## Calculated minimum direct gap, mean nearest-neighbour distance, electron affinity and ionisation energy, films that contain selenium

Below are 8 films that contain selenium with their minimum direct gap, mean nearest-neighbour distance, electron affinity and ionisation energy. All values are calculated: PBEsol, run in VASP 6.6.1.

```
crystal          crystal structure    film  minimum direct gap (eV)  mean nearest-neighbour distance (Å)  electron affinity (eV)  ionisation energy (eV)
SnPbTeSe(11-20)                R3m   4.4 Å                    1.158                               2.8090                    3.60                     4.7
SrMgSe2(110)                P4/mmm   5.9 Å                    1.452                               2.7594                    3.32                     4.8
Hg5TeSe2S2(100)               Imm2   8.7 Å                    0.417                               2.5674                    4.73                     5.1
HgSe(110)              zinc blende  13.0 Å                    0.215                               2.6047                    5.03                     5.2
InSe(001)                     Pnnm  10.3 Å                    0.636                               2.5955                    4.82                     5.4
ZnSe(110)              zinc blende  11.9 Å                    1.708                               2.4055                    3.96                     5.7
Mg3Se2S(100)                 I-4m2   8.3 Å                    2.833                               2.4612                    3.44                     6.3
CdSe2O5(001)                  C2/c   7.8 Å                    3.196                               1.7724                    3.49                     6.6
```

The ionisation energy is highest for CdSe2O5(001), with 6.6 eV, and lowest for SnPbTeSe(11-20), with 4.7 eV. Where the mean nearest-neighbour distance is larger, the ionisation energy is mostly lower. Compare HgSe(110) and Hg5TeSe2S2(100). The mean nearest-neighbour distance of HgSe(110) is larger (2.6047 Å against 2.5674 Å), but its ionisation energy, 5.2 eV, is higher than that of Hg5TeSe2S2(100), 5.1 eV.